This table gives calculated lattice parameter a, maximum zone-centre phonon frequency without LO shift, minimum optical phonon frequency and formation energy for 9 crystals of space group I4mm that contain nitrogen. The method is PET-MAD-S 1.6, and the program is UPET 0.3.1.

```
crystal     a (Å)  max. phonon at Γ, no LO shift (cm⁻¹)  min. optical phonon at Γ (cm⁻¹)  formation energy (eV/atom)
YSc2Al2N5    3.13                                752.09                             -184                      -1.628
LaSc4Al2N7   3.18                                774.93                             -182                      -1.674
Sc3AlInN5    3.16                                782.08                             -152                      -1.529
Sc4Al2InN7   3.14                                793.31                             -136                      -1.569
Sc4Al2GaN7   3.10                                796.05                              -59                      -1.642
Zr4Hf3C2N5   3.26                                559.44                               62                      -1.727
Zr3Hf3TiN7   3.20                                593.75                               63                      -1.927
ScAlGaN3     3.04                                744.64                              146                      -1.233
Ti2VC2N      3.00                                654.91                              178                      -1.209
```

Of all entries, Ti2VC2N shows the highest formation energy and Zr3Hf3TiN7 the lowest formation energy. As a rule, though not without exceptions, a higher formation energy goes with a smaller lattice parameter a in this table. The tendency does not hold for Sc3AlInN5 and Sc4Al2GaN7. The formation energy of Sc3AlInN5 is higher (-1.529 eV/atom against -1.642 eV/atom), but its lattice parameter a is larger (3.16 Å against 3.10 Å).

The table lists imaginary phonon frequencies as negative numbers. Any such value shows that the structure is unstable in this form.